**The mean nearest-neighbour distance and elastic constant C12 of crystals with the fluorite structure, as calculated**

The table lists mean nearest-neighbour distance and elastic constant C12 for 10 crystals with the fluorite structure. I calculated every value with LDA, running SIESTA 5.4.2.

| crystal | mean nearest-neighbour distance (Å) | C12 (GPa) |
|---|---|---|
| ZrS2 | 2.66 | 74.6 |
| IrSn2 | 2.73 | 117.0 |
| AuSb2 | 2.92 | 82.8 |
| CoGe2 | 2.41 | 121.9 |
| BaF2 | 2.63 | 54.9 |
| ZrO2 | 2.18 | 131.3 |
| PtSn2 | 2.79 | 88.5 |
| IrSi2 | 2.45 | 182.4 |
| ZrSe2 | 2.81 | 61.5 |
| BaCl2 | 3.10 | 27.4 |

On the whole, the elastic constant C12 falls as the mean nearest-neighbour distance rises in this table. AuSb2 doesn't follow this. Its mean nearest-neighbour distance is larger than that of BaF2 (2.92 Å against 2.63 Å), yet its elastic constant C12, 82.8 GPa, is higher than the 54.9 GPa of BaF2. BaCl2 has the largest mean nearest-neighbour distance in the table, at 3.10 Å, and ZrO2 the smallest, at 2.18 Å. The series ZrO2 2.18 Å, ZrS2 2.66 Å, ZrSe2 2.81 Å replaces one element by the next one down its group, and each step raises the mean nearest-neighbour distance.